Here we give the change in volume per atom, maximum atomic spin moment and distance to the site's neighbours for 9 point defects in crystals that contain magnesium. These are calculated values, obtained with r2SCAN in the unnamed plane-wave code.

| crystal | crystal structure | defect | change in volume (%) | max. spin moment of an atom (μB) | mean distance to neighbours (Å) |
|---|---|---|---|---|---|
| Mg2SiSnO6 | R3 | In-doped, cell of 40 atoms | 4.7 | 0.1 | 2.1300 |
| MgTi2O5 | Cmcm | P-doped, cell of 48 atoms | 3.1 | 0.5 | 2.4347 |
| MgZnGe2O6 | R3 | Ag-doped, cell of 40 atoms | 1.9 | 0.4 | 2.1494 |
| Mg2ZrO4 | I-42d | 6.25% N | 1.2 | 0.6 | 2.0648 |
| Mg2Cd3Se4S | Imm2 | As-doped, cell of 30 atoms | 0.3 | 0.4 | 2.6271 |
| La2MgMnO6 | R-3 | Cu-doped, cell of 40 atoms | 0.0 | 2.6 | 2.0283 |
| MgMnMo2N4 | P-3m1 | 6.25% C | -0.5 | 4.0 | 2.1484 |
| Mg3Nb6O11 | P-3m1 | Ti-doped, cell of 40 atoms | -0.8 | 0.2 | 2.0774 |
| Mg2AlAgS4 | I-42m | Cu-doped, cell of 40 atoms | -1.2 | 0.4 | 2.3208 |

Across the table, the distance to the site's neighbours does not follow the maximum atomic spin moment in any obvious way. Of all the crystals in the table, MgMnMo2N4 with 6.25% C has the largest maximum atomic spin moment (4.0 μB) and In-doped Mg2SiSnO6 has the smallest maximum atomic spin moment (0.1 μB).